# Results for films with (001) faces that contain arsenic: mean nearest-neighbour distance and surface energy

Using UPET at the PET-OMat-S level, I obtained the mean nearest-neighbour distance and surface energy of 17 films with (001) faces that contain arsenic, as listed below.

```json
[
  {"crystal": "Hg2As3I(001)", "crystal structure": "C2/c", "film": "4.2 Å", "mean nearest-neighbour distance (Å)": 2.602, "surface energy (J/m²)": 0.16},
  {"crystal": "In2AsP(001)", "crystal structure": "P2_13", "film": "3.7 Å", "mean nearest-neighbour distance (Å)": 2.556, "surface energy (J/m²)": 0.26},
  {"crystal": "LiCoAs(001)", "crystal structure": "P4/nmm", "film": "12.1 Å", "mean nearest-neighbour distance (Å)": 2.460, "surface energy (J/m²)": 0.29},
  {"crystal": "Ni2AsPS2(001)", "crystal structure": "P2_1", "film": "5.6 Å", "mean nearest-neighbour distance (Å)": 2.227, "surface energy (J/m²)": 0.42},
  {"crystal": "NiAsSe(001)", "crystal structure": "P2_13", "film": "11.8 Å", "mean nearest-neighbour distance (Å)": 2.384, "surface energy (J/m²)": 0.44},
  {"crystal": "BaNi2As2(001)", "crystal structure": "C2/m", "film": "11.7 Å", "mean nearest-neighbour distance (Å)": 2.509, "surface energy (J/m²)": 0.50},
  {"crystal": "Mn2AgPdAs2(001)", "crystal structure": "P-4m2", "film": "19.5 Å", "mean nearest-neighbour distance (Å)": 2.655, "surface energy (J/m²)": 0.54},
  {"crystal": "BaPtAs(001)", "crystal structure": "P2_13", "film": "6.8 Å", "mean nearest-neighbour distance (Å)": 2.691, "surface energy (J/m²)": 0.56},
  {"crystal": "Cu2As(001)", "crystal structure": "P4/nmm", "film": "5.9 Å", "mean nearest-neighbour distance (Å)": 2.585, "surface energy (J/m²)": 0.63},
  {"crystal": "Co2SbAsS2(001)", "crystal structure": "P2_1", "film": "17.2 Å", "mean nearest-neighbour distance (Å)": 2.300, "surface energy (J/m²)": 0.77},
  {"crystal": "Ga2AsP(001)", "crystal structure": "C2/m", "film": "13.6 Å", "mean nearest-neighbour distance (Å)": 2.390, "surface energy (J/m²)": 0.85},
  {"crystal": "CuAsS(001)", "crystal structure": "Pnma", "film": "8.1 Å", "mean nearest-neighbour distance (Å)": 2.220, "surface energy (J/m²)": 0.91},
  {"crystal": "NiAs2(001)", "crystal structure": "Pnnm", "film": "8.8 Å", "mean nearest-neighbour distance (Å)": 2.299, "surface energy (J/m²)": 0.96},
  {"crystal": "FeAsS(001)", "crystal structure": "P2_1/c", "film": "10.7 Å", "mean nearest-neighbour distance (Å)": 2.215, "surface energy (J/m²)": 0.99},
  {"crystal": "Sc2AlAs3(001)", "crystal structure": "Immm", "film": "11.5 Å", "mean nearest-neighbour distance (Å)": 2.615, "surface energy (J/m²)": 1.01},
  {"crystal": "ZrAs2(001)", "crystal structure": "Pnma", "film": "9.0 Å", "mean nearest-neighbour distance (Å)": 2.657, "surface energy (J/m²)": 1.14},
  {"crystal": "HfNi4As2(001)", "crystal structure": "P4_2/mnm", "film": "3.8 Å", "mean nearest-neighbour distance (Å)": 2.433, "surface energy (J/m²)": 1.33}
]
```

I find the highest surface energy for HfNi4As2(001) (1.33 J/m²) and the lowest for Hg2As3I(001) (0.16 J/m²). Knowing the mean nearest-neighbour distance of a crystal in this table tells me little about its surface energy. Although Hg2As3I(001) and Sc2AlAs3(001) have nearly equal mean nearest-neighbour distances, 2.602 Å and 2.615 Å, their surface energies of 0.16 J/m² and 1.01 J/m² are clearly different.